This table records the mean nearest-neighbour distance and surface energy obtained for 11 films with (10-10) faces that contain platinum. All values were calculated with PET-OMAD-S in UPET.

\begin{tabular}{lrrrr}
\hline
crystal & crystal structure & film & mean nearest-neighbour distance (Å) & surface energy (J/m²) \\
\hline
Pt2Si(10-10) & P-62m & 5.6 Å & 2.39 & 1.830 \\
PdPtSi(10-10) & P-62m & 22.2 Å & 2.42 & 1.825 \\
Al3Pt2(10-10) & P-3m1 & 7.3 Å & 2.47 & 2.041 \\
Pt2Ge(10-10) & P-62m & 11.8 Å & 2.48 & 1.505 \\
Al2CdPt(10-10) & P-3m1 & 3.6 Å & 2.52 & 1.086 \\
PtTeSe(10-10) & P-3m1 & 13.6 Å & 2.58 & 0.721 \\
PtSb2(10-10) & P-3m1 & 6.9 Å & 2.62 & 0.792 \\
CuPtSn2(10-10) & P-3m1 & 10.6 Å & 2.62 & 0.945 \\
ZnPtSn2(10-10) & P-3m1 & 15.2 Å & 2.63 & 0.827 \\
PtSb(10-10) & NiAs type & 7.3 Å & 2.70 & 0.675 \\
AgPtBi2(10-10) & P-3m1 & 11.5 Å & 2.79 & 0.626 \\
\hline
\end{tabular}

The largest mean nearest-neighbour distance was found for AgPtBi2(10-10), at 2.79 Å. The smallest mean nearest-neighbour distance belonged to Pt2Si(10-10), at 2.39 Å. Surface energy and mean nearest-neighbour distance tended to move in opposite directions: where the surface energy was higher, the mean nearest-neighbour distance was mostly smaller. ZnPtSn2(10-10) and PtTeSe(10-10) did not follow this tendency. ZnPtSn2(10-10) had the higher surface energy of the two (0.827 J/m² against 0.721 J/m²), but its mean nearest-neighbour distance of 2.63 Å was larger than the 2.58 Å of PtTeSe(10-10).